Calculated product of resistivity and mean free path, elastic constant C11 and lattice parameter a of crystals with the bcc structure

Below are 9 crystals with the bcc structure with their product of resistivity and mean free path, elastic constant C11 and lattice parameter a, each calculated with PBEsol using VASP 6.6.1.

```
crystal  resistivity × mean free path (×10⁻¹⁶ Ω m²)  C11 (GPa)  a (Å)
K                                            21.731        4.2   5.21
Ba                                           22.479       12.7   4.88
Ca                                           15.571       13.8   4.32
Tl                                            9.072       40.8   3.85
Zr                                            5.557       88.3   3.52
Ti                                            4.575      101.3   3.21
Ag                                            8.124      108.5   3.22
V                                             3.357      291.2   2.96
Mo                                            5.870      492.2   3.13
```

The table places Mo at the top in elastic constant C11 with 492.2 GPa and K at the bottom with 4.2 GPa. As a rule, the lattice parameter a is smaller where the elastic constant C11 is higher, with some exceptions. Compared with Ti, Ag has a higher elastic constant C11 (108.5 GPa against 101.3 GPa) and still a lattice parameter a that is larger (3.22 Å against 3.21 Å).